## Computed values of net spin moment per atom and mean nearest-neighbour distance: films that contain oxygen

The table lists net spin moment per atom and mean nearest-neighbour distance for 11 films that contain oxygen, calculated with PBEsol in Quantum ESPRESSO 7.5.

| crystal | crystal structure | film | net moment per atom (μB) | mean nearest-neighbour distance (Å) |
|---|---|---|---|---|
| CoPdO2(11-20) | R-3m | 4.2 Å | 0.3 | 1.858 |
| TaCrO4(100) | Cmmm | 12.9 Å | 0.5 | 1.909 |
| CrPbO4(010) | Cmmm | 13.4 Å | 0.3 | 1.948 |
| VAlO3(0001) | R-3 | 4.5 Å | 0.4 | 1.819 |
| HfVO4(100) | P-42_1m | 7.0 Å | 0.2 | 1.871 |
| Li2FeCoO4(010) | C2/m | 5.6 Å | 0.6 | 1.901 |
| Ca3MnO4(010) | C2/m | 5.0 Å | 0.6 | 2.095 |
| Li2MnO2F(010) | Cc | 8.7 Å | 0.7 | 1.884 |
| TiCrO4(100) | Cmmm | 9.6 Å | 0.3 | 1.847 |
| YMnO3(100) | Pnma | 11.2 Å | 0.8 | 1.973 |
| MnSeO3(100) | Pnma | 9.0 Å | 1.0 | 1.809 |

The largest net spin moment per atom in the table belongs to MnSeO3(100) (1.0 μB), the smallest net spin moment per atom to HfVO4(100) (0.2 μB). The data give no consistent trend of mean nearest-neighbour distance with net spin moment per atom. Mean net spin moment per atom: 0.8 μB for the 4 crystals that contain manganese, 0.4 μB for the rest.